# Overview of ionisation energy and band gap in films with (11-20) faces

The following 10 films with (11-20) faces were calculated with PBEsol in SIESTA 5.4.2. The table gives their ionisation energy and band gap. The calculations use geometries relaxed earlier with LDA.

| crystal | crystal structure | film | ionisation energy (eV) | band gap (eV) |
|---|---|---|---|---|
| Y2ScInN4(11-20) | R-3m | 6.7 Å | 3.3 | 1.062 |
| GaInSbAs(11-20) | P3m1 | 8.5 Å | 4.8 | 1.079 |
| In3AsP2(11-20) | P3m1 | 4.2 Å | 5.2 | 1.718 |
| GaInN2(11-20) | – | 8 Å, In at the surface | 5.3 | 0.867 |
| LiNbO3(11-20) | R3c | 10.1 Å | 6.9 | 3.052 |
| GaAuTe2(11-20) | P3m1 | 6.6 Å | 5.0 | 0.385 |
| CdHgTeSe(11-20) | P3m1 | 4.4 Å | 5.4 | 2.172 |
| BaCa2Sb2(11-20) | P-3m1 | 7.6 Å | 3.3 | 0.954 |
| Zn5TeSe4(11-20) | R3m | 8.0 Å | 5.6 | 2.159 |
| NaNbO3(11-20) | R3c | 5.4 Å | 5.4 | 3.322 |

The ionisation energy mostly increases along with the band gap, with some exceptions. GaInSbAs(11-20) is an exception to this: its band gap is larger than that of GaInN2(11-20) (1.079 eV against 0.867 eV), yet its ionisation energy is lower (4.8 eV against 5.3 eV). The largest and smallest values of band gap are found for NaNbO3(11-20) (3.322 eV) and GaAuTe2(11-20) (0.385 eV) respectively. A mean band gap of 0.777 eV is found for the 3 crystals that contain gallium. The other crystals average 2.063 eV. A close match in band gap (1.062 eV for Y2ScInN4(11-20), 1.079 eV for GaInSbAs(11-20)) does not carry over to ionisation energy, which is 3.3 eV for Y2ScInN4(11-20) and 4.8 eV for GaInSbAs(11-20).